# Computed mean nearest-neighbour distance and formation energy across crystals of three elements

The table lists the mean nearest-neighbour distance and formation energy of 11 crystals of three elements, calculated with MACE-MPA-0+D3(BJ) in MACE. The mean atomic mass is derived from the formula of each crystal and is not a calculated quantity.

```
crystal  structure  mean nearest-neighbour distance (Å)  mean atomic mass (u)  formation energy (eV/atom)
LiH2N      P-42_1m                               1.2997                   5.7                     -0.6387
CaAl4O7       C2/c                               1.8045                  21.7                     -3.2554
AlGaO3        R-3c                               1.8466                  28.9                     -2.5768
Zr3TiO8       C222                               2.0310                  37.5                     -3.4247
NaLuO2    I4_1/amd                               2.2286                  57.5                     -3.1205
Rb3NbS4      I-42m                               2.6400                  59.7                     -1.1796
LuYO3       I4/mcm                               2.1758                  62.4                     -3.5196
GaIn2P3       Imm2                               2.4379                  65.4                     -0.2420
LiInSe2      P-4m2                               2.5160                  69.9                     -0.8835
Ta2As3P         Cm                               2.5634                 102.9                     -0.5599
Cs6Br4O       R-3c                               3.1584                 103.0                     -1.8286
```

The mean nearest-neighbour distance ranges from 1.2997 Å for LiH2N to 3.1584 Å for Cs6Br4O. In most cases, a higher mean atomic mass goes with a larger mean nearest-neighbour distance. The tendency does not hold for GaIn2P3 and Rb3NbS4. The mean atomic mass of GaIn2P3 is higher, 65.4 u against 59.7 u, but its mean nearest-neighbour distance, 2.4379 Å, is smaller than that of Rb3NbS4, 2.6400 Å.